For 10 crystals that contain scandium, the formation energy and minimum direct gap given here come from PBEsol calculations run in GPAW.

| crystal | structure | formation energy (eV/atom) | minimum direct gap (eV) |
|---|---|---|---|
| Y2ScAlO6 | R-3 | −3.4715 | 4.4 |
| ScAl2GaO6 | P-3m1 | −2.8828 | 3.3 |
| Sc2ZnSiO6 | P2_1/c | −2.8982 | 4.3 |
| Sc2Al2InN5 | Immm | −1.1780 | 1.5 |
| LuScTaNbO8 | P2 | −3.2117 | 3.7 |
| Sc2Ti2S7 | C2/m | −1.4597 | 0.6 |
| SrSc2ZrO6 | R32 | −3.3087 | 3.1 |
| ScTaPb2O6 | P4/mmm | −2.3700 | 1.9 |
| ScBSF4 | F-43m | −2.3011 | 1.9 |
| ScTaO4 | Pc | −3.2387 | 3.0 |

The minimum direct gap ranges from 0.6 eV for Sc2Ti2S7 to 4.4 eV for Y2ScAlO6. Where the formation energy is higher, the minimum direct gap is mostly smaller. Sc2ZnSiO6 and SrSc2ZrO6 go against this tendency: Sc2ZnSiO6 has the higher formation energy (−2.8982 eV/atom against −3.3087 eV/atom), yet its minimum direct gap is larger (4.3 eV against 3.1 eV). Averaged over the 7 crystals that contain oxygen, the minimum direct gap is 3.4 eV, compared with 1.3 eV for the rest.